**Films with (010) faces compared by density of states near the Fermi level and work function**

This table gathers the density of states near the Fermi level and work function of 17 films with (010) faces, all computed at the r2SCAN+SOC level with the unnamed code. Relaxation of the crystal structures preceded these calculations and was carried out with PBEsol.

| crystal | crystal structure | film | DOS within 0.2 eV of the Fermi level (states/eV per atom) | work function (eV) |
|---|---|---|---|---|
| ZrTiSi2(010) | Pmn2_1 | 6.7 Å | 0.5 | 2.58 |
| HfTiN(010) | Cmmm | 15.0 Å | 0.7 | 3.62 |
| ZrPtGe2(010) | Pmn2_1 | 18.6 Å | 0.4 | 3.79 |
| MgAl3In2(010) | – | 7 Å, In at the surface | 0.4 | 3.84 |
| MgAl3Si2(010) | – | 7 Å, Si at the surface | 0.3 | 3.88 |
| VW2Si6(010) | C2/m | 6.7 Å | 0.8 | 4.27 |
| AgMo(010) | P2_1/m | 6.1 Å | 0.8 | 4.46 |
| TaWSi4(010) | Cmmm | 4.0 Å | 0.9 | 4.49 |
| W2Si3Ge(010) | Cmmm | 7.9 Å | 0.5 | 4.53 |
| Ta2Mo2AsP3(010) | Cm | 5.0 Å | 0.7 | 4.63 |
| LiAuAsCl(010) | Pmmn | 9.5 Å | 0.1 | 4.71 |
| NiPtSi2(010) | Pmc2_1 | 17.3 Å | 0.4 | 4.72 |
| TiTaSi4(010) | Amm2 | 3.5 Å | 0.8 | 4.73 |
| Ru2W2SeO7(010) | – | 14 Å, Se at the surface | 0.4 | 4.78 |
| WMo(010) | Cmmm | 8.9 Å | 0.7 | 4.79 |
| CuAuSb(010) | Pmm2 | 10.5 Å | 0.3 | 4.83 |
| RuWO4(010) | – | 14 Å, O at the surface | 0.4 | 5.35 |

Among these crystals, RuWO4(010) has the largest work function, at 5.35 eV, and ZrTiSi2(010) the smallest, at 2.58 eV. Within this set, work function and density of states near the Fermi level vary without an evident link.

Similar work functions of 4.71 eV and 4.73 eV conceal a clear difference in density of states near the Fermi level between LiAuAsCl(010) and TiTaSi4(010): 0.1 states/eV per atom compared with 0.8 states/eV per atom. For the 3 members of the table that contain titanium, the mean work function comes to 3.64 eV. The other crystals reach a mean of 4.50 eV.